## Density of states near the Fermi level, maximum shift of a host atom and defect formation energy for a set of hydrogen interstitials

The following table gives density of states near the Fermi level, maximum shift of a host atom and defect formation energy for each of 9 hydrogen interstitials, as calculated at the PBE level in VASP 6.6.1.

```
crystal,crystal structure,defect,DOS within 0.4 eV of the Fermi level (states/eV per atom),max. shift of a host atom (Å),defect formation energy (eV)
In,fcc,"H interstitial, cell of 28 atoms",0.5,0.12,0.8
GaIn2Te3,P-3m1,"H interstitial, cell of 25 atoms",0.4,0.74,0.7
Mg,hcp,"H interstitial, cell of 37 atoms",0.4,0.07,0.1
ZrAs,P6_3/mmc,"H interstitial, cell of 33 atoms",0.4,0.28,0.7
Zr3TiN4,Pmmm,"H interstitial, cell of 33 atoms",0.4,0.14,1.5
TiMoN2,P-3m1,"H interstitial, +0.5% biaxial strain in the (0001) plane, cell of 37 atoms",0.3,0.08,1.4
Hf2Ta3C5,R-3m,"H interstitial, cell of 31 atoms",0.2,0.11,1.2
Sc2PBr3,P4/mmm,"H interstitial, cell of 25 atoms",0.2,0.14,-0.9
Al3Pt2,P-3m1,"H interstitial, cell of 31 atoms",0.2,0.17,0.7
```

Among these crystals, the H interstitial in Zr3TiN4 has the highest defect formation energy (1.5 eV), while the H interstitial in Sc2PBr3 has the lowest (-0.9 eV). No clear connection between the defect formation energy and the maximum shift of a host atom can be seen in these data.

Defect energies here refer to neutral defects and to exchange of atoms with the pure elements.